This file holds Poisson's ratio and Debye temperature for 12 crystals of space group P-3m1. The values come from PET-OMat-S calculations run in UPET.

\begin{tabular}{lrr}
\hline
crystal & Poisson's ratio & elastic Debye temperature (K) \\
\hline
Al2PdGe2 & 0.461 & 137.0 \\
In2CuAuSn4 & 0.359 & 129.1 \\
Al7InP8 & 0.354 & 388.4 \\
La3Zn2Tl & 0.317 & 166.7 \\
NiIr & 0.316 & 368.1 \\
MnFe3Co2 & 0.307 & 488.9 \\
CrGeTe2 & 0.303 & 222.6 \\
TiVN2 & 0.264 & 820.6 \\
MnCrP2 & 0.262 & 559.4 \\
TaMo3N4 & 0.255 & 668.7 \\
ZrWMo2N4 & 0.228 & 668.5 \\
ZrHf3Al4N8 & 0.222 & 656.9 \\
\hline
\end{tabular}

Among these crystals, the Poisson's ratio of Al2PdGe2 is highest, at 0.461. The Poisson's ratio of ZrHf3Al4N8 is lowest, at 0.222. Sorting by Debye temperature roughly reverses the order by Poisson's ratio. Crystals with a higher Debye temperature mostly have a lower Poisson's ratio.

One exception is TiVN2. It has a higher Debye temperature than ZrHf3Al4N8 (820.6 K against 656.9 K), but its Poisson's ratio is higher (0.264 against 0.222). Al7InP8 and CrGeTe2 are another exception. Al7InP8 has the higher Debye temperature (388.4 K against 222.6 K), but its Poisson's ratio is higher: 0.354 against 0.303. Of the crystals listed, 4 contain nitrogen. On average their Poisson's ratio is 0.242. The other crystals average 0.335.

The calculations cannot tell whether each crystal can be made. Some of them are known only from calculations.